Crystals of space group P-31m that contain chlorine compared by volume per atom and density

We calculated the volume per atom and density of 7 crystals of space group P-31m that contain chlorine with PBE+D3(BJ), using VASP 6.6.1, and collected the results in the table below.

| crystal | volume per atom (Å³) | density (g/cm³) |
|---|---|---|
| BiCl3 | 31.26 | 4.19 |
| ZrHfCl6 | 25.92 | 3.86 |
| ZrHf2TiCl12 | 25.45 | 3.76 |
| MgCd2Cl6 | 24.03 | 3.55 |
| ZrCl3 | 24.10 | 3.40 |
| Mg2CdCl6 | 23.05 | 2.99 |
| TiCl3 | 22.38 | 2.86 |

On the whole, the density goes up with the volume per atom: where the volume per atom is larger, the density is mostly higher too. The trend does not hold for ZrCl3 and MgCd2Cl6. The volume per atom is 24.10 Å³ for ZrCl3 and 24.03 Å³ for MgCd2Cl6, while the density is 3.40 g/cm³ for ZrCl3, which is lower than the 3.55 g/cm³ of MgCd2Cl6. To get the density, divide the mean atomic mass (in u) by the volume per atom (in Å³) and multiply by 1.6605. That gives g/cm³. The volume per atom is largest for BiCl3 (31.26 Å³) and smallest for TiCl3 (22.38 Å³).